**Calculated densities of states near the Fermi level of crystals of space group P3m1**

The table below lists the densities of states near the Fermi level of 9 crystals of space group P3m1, calculated with optB88-vdW in CP2K. Structural relaxation was carried out separately, with PBE, before the present calculations. Unlike the other columns, the mean atomic mass is not obtained from the calculations but from the composition.

| crystal | DOS within 0.2 eV of the Fermi level (states/eV per atom) | mean atomic mass (u) |
|---|---|---|
| TaBiC2 | 0.352 | 103.49 |
| Ta2NbCN2 | 0.401 | 82.47 |
| TaSbC2 | 0.437 | 81.68 |
| HfMoCN | 0.369 | 75.11 |
| Ge4SnC | 0.165 | 70.21 |
| NbMo2CN2 | 0.337 | 54.14 |
| Ga2PN | 0.087 | 46.11 |
| TaSi4C5 | 0.268 | 35.33 |
| Si2GeC | 0.226 | 35.20 |

TaSbC2 shows the highest density of states near the Fermi level, 0.437 states/eV per atom, whereas Ga2PN shows the lowest, 0.087 states/eV per atom. There is a general tendency for the density of states near the Fermi level to be higher in crystals whose mean atomic mass is higher. TaBiC2 and TaSbC2 run against this tendency. TaBiC2 has the higher mean atomic mass of the two (103.49 u against 81.68 u), yet its density of states near the Fermi level is lower (0.352 states/eV per atom against 0.437 states/eV per atom). Another exception concerns Ge4SnC and TaSi4C5. Of the two, Ge4SnC has the higher mean atomic mass, 70.21 u as opposed to 35.33 u. Its density of states near the Fermi level, however, is lower than that of TaSi4C5, at 0.165 states/eV per atom against 0.268 states/eV per atom. Of the crystals in the table, 4 contain tantalum. Their mean density of states near the Fermi level is 0.364 states/eV per atom, while that of the other crystals is 0.237 states/eV per atom.